Calculated values of the volume per atom and formation energy for 9 crystals that contain lithium are collected in the table. The calculations used PET-OMat-S in UPET 0.3.1. Mean atomic masses come straight from the formula, not from the calculations.

```
crystal                volume per atom (Å³)  formation energy (eV/atom)  mean atomic mass (u)
LiInTe2 (I-42d)                      34.139                      -0.648                    94
Li3PS4 (Pmn2_1)                      19.959                      -0.957                    23
LiGa (Fd-3m)                         15.096                      -0.326                    38
LiSbTe2 (R-3m)                       28.773                      -0.447                    96
LiNb (CsCl type)                     15.335                       0.612                    50
Li3Sb (P4/mmm)                       18.336                      -0.456                    36
LiInSn (half-Heusler)                23.436                      -0.118                    80
LiCu2 (I4/mmm)                       12.136                      -0.007                    45
Li2LaIn (Heusler)                    22.576                      -0.321                    67
```

In most cases, a crystal with a higher mean atomic mass also has a larger volume per atom. The tendency does not hold for LiCu2 and Li3PS4: LiCu2 has the higher mean atomic mass, 45 u against 23 u, but a smaller volume per atom, 12.136 Å³ against 19.959 Å³. LiInTe2 has the largest volume per atom in the table, 34.139 Å³, and LiCu2 the smallest, 12.136 Å³.